Calculated distance to the site's neighbours, density of states near the Fermi level and change in volume per atom of point defects in crystals that contain palladium

The table below lists the distance to the site's neighbours, density of states near the Fermi level and change in volume per atom of 13 point defects in crystals that contain palladium, as calculated with r2SCAN in VASP.

| crystal | crystal structure | defect | mean distance to neighbours (Å) | DOS within 0.4 eV of the Fermi level (states/eV per atom) | change in volume (%) |
|---|---|---|---|---|---|
| Pd | fcc | In-doped, cell of 27 atoms | 2.782 | 1.5 | 1.022 |
| V3Pd | Pm-3n | 16.7% Mo | 2.805 | 1.2 | 2.319 |
| MgPd3 | Cu3Au type | 25% Ce | 2.853 | 0.7 | 3.855 |
| PdIr2W | P-6m2 | 25% Au, +0.75% biaxial strain in the (0001) plane | 2.825 | 0.6 | 0.862 |
| Y3Pd4 | R-3 | Au-doped, cell of 28 atoms | 2.980 | 0.5 | 0.565 |
| PdTe | NiAs type | Se-doped, cell of 32 atoms | 2.767 | 0.5 | -0.903 |
| PdTeSe | P3m1 | Br-doped, cell of 27 atoms | 2.674 | 0.4 | 0.151 |
| SrPd2As2 | P4/mmm | 25% In | 2.744 | 0.3 | 6.532 |
| PdIrSi2 | Pmm2 | 16.7% Ga | 2.740 | 0.3 | 0.881 |
| CdPd5As | P4/mmm | 5% Zn | 2.832 | 0.3 | -0.174 |
| PdPtSiGe | Pmn2_1 | 12.5% Ga | 2.676 | 0.3 | -0.286 |
| PdPt3Si2Ge2 | Pm | 12.5% Al | 2.660 | 0.2 | -0.458 |
| Pd2Si | P-62m | Ga-doped, cell of 27 atoms | 2.647 | 0.2 | 0.596 |

As a broad tendency, the crystals with a higher density of states near the Fermi level are also the ones with a larger distance to the site's neighbours, though not in every case. A counterexample appears with In-doped Pd and Au-doped Y3Pd4: with 1.5 states/eV per atom against 0.5 states/eV per atom, In-doped Pd has the higher density of states near the Fermi level, and still its distance to the site's neighbours is smaller, at 2.782 Å compared with 2.980 Å. Likewise, Se-doped PdTe has a higher density of states near the Fermi level than CdPd5As with 5% Zn (0.5 states/eV per atom against 0.3 states/eV per atom), and still the distance to the site's neighbours of Se-doped PdTe is smaller, with 2.767 Å compared with 2.832 Å.